### Table of band gap, effective electron mass and formation energy for crystals that contain zirconium

For 8 crystals that contain zirconium, the band gap, effective electron mass and formation energy were calculated with PBEsol using VASP, and the results are collected below.

```
crystal              band gap (eV)  electron mass (mₑ)  formation energy (eV/atom)
Zr2HfO6 (Immm)                 3.4                0.80                      -3.554
Zr3SnO4F6 (Fm-3m)              2.1                0.96                      -3.386
SrZr2SnO6 (Pmm2)               2.8                0.79                      -2.959
BaSrZrSnO6 (I4/mmm)            2.5                0.32                      -2.853
Ba3Zr2S7 (I4/mmm)              0.4                0.23                      -1.915
ZrHf2N4 (spinel)               0.7                0.25                      -1.764
Zr2HfN4 (I-42d)                1.4                0.57                      -1.497
Zr5HfN8 (I-4)                  1.4                0.58                      -1.478
```

Crystals with a larger band gap tend to have a larger effective electron mass as well. SrZr2SnO6 runs against this trend: its band gap is larger than that of Zr3SnO4F6 (2.8 eV against 2.1 eV), yet its effective electron mass is smaller (0.79 mₑ against 0.96 mₑ). The largest effective electron mass in the table belongs to Zr3SnO4F6 (0.96 mₑ), the smallest effective electron mass to Ba3Zr2S7 (0.23 mₑ).